PySCF was used with HSE06 to calculate the band gaps of 9 crystals that contain antimony. The table gives the results. The structures used here come from an earlier relaxation with PBEsol. Unlike the other columns, the mean atomic mass is fixed by the formula. It was not calculated.

```json
[
  {"crystal": "Tl2BiSbS4", "structure": "C2/m", "band gap (eV)": 0.41, "mean atomic mass (u)": 108},
  {"crystal": "ZnSnSb2", "structure": "I-42d", "band gap (eV)": 0.46, "mean atomic mass (u)": 107},
  {"crystal": "Ga4Sb3As", "structure": "I-42m", "band gap (eV)": 0.65, "mean atomic mass (u)": 90},
  {"crystal": "In3SbP2", "structure": "I-4m2", "band gap (eV)": 0.54, "mean atomic mass (u)": 88},
  {"crystal": "Al4Sb3As", "structure": "I-42m", "band gap (eV)": 1.68, "mean atomic mass (u)": 69},
  {"crystal": "Al2In2SbAsP2", "structure": "Pm", "band gap (eV)": 1.05, "mean atomic mass (u)": 68},
  {"crystal": "B4Sb3As", "structure": "I-42m", "band gap (eV)": 1.38, "mean atomic mass (u)": 60},
  {"crystal": "Al3GaSbAs2P", "structure": "Pm", "band gap (eV)": 1.29, "mean atomic mass (u)": 57},
  {"crystal": "LiSbF6", "structure": "Fm-3m", "band gap (eV)": 6.90, "mean atomic mass (u)": 30}
]
```

LiSbF6 has the largest band gap in the table, at 6.90 eV. Tl2BiSbS4 has the smallest, at 0.41 eV. The mean atomic mass tends to fall as the band gap rises. It is mostly lower where the band gap is larger. Check Al4Sb3As and Al3GaSbAs2P for yourself. Al4Sb3As has the larger band gap (1.68 eV, against 1.29 eV for Al3GaSbAs2P), yet its mean atomic mass (69 u) is higher than that of Al3GaSbAs2P (57 u). One element moves down a group in the series B4Sb3As 1.38 eV, Al4Sb3As 1.68 eV, Ga4Sb3As 0.65 eV. The band gap neither rises nor falls all the way. Some of these crystals exist only on paper. Calculations of this kind do not show which can be made.